PBEsol calculations in GPAW supply the band gap, effective electron mass and volume per atom for the 6 crystals of 5 elements of this table.

```
crystal             band gap (eV)  electron mass (mₑ)  volume per atom (Å³)
K4AgAuSbAs (Cm)             1.024                 0.3                30.769
Li2HgSnSe3S (Cm)            0.914                 0.1                24.977
MgCuAgSiS4 (I-4)            1.418                 0.2                19.684
Sr3Ga3SiGe2H3 (R3)          0.361                 0.3                18.578
BaSr2PbHF7 (Pm)             3.788                 1.0                17.148
Mg3ZnSiGeO8 (P3m1)          3.259                 0.4                10.801
```

The band gap ranges from 0.361 eV for Sr3Ga3SiGe2H3 to 3.788 eV for BaSr2PbHF7. Where the effective electron mass is larger, the band gap is usually larger as well. One exception is Sr3Ga3SiGe2H3. It has a larger effective electron mass than MgCuAgSiS4, 0.3 mₑ against 0.2 mₑ, but a smaller band gap, 0.361 eV against 1.418 eV. Measured band gaps are usually larger than those calculated with PBEsol.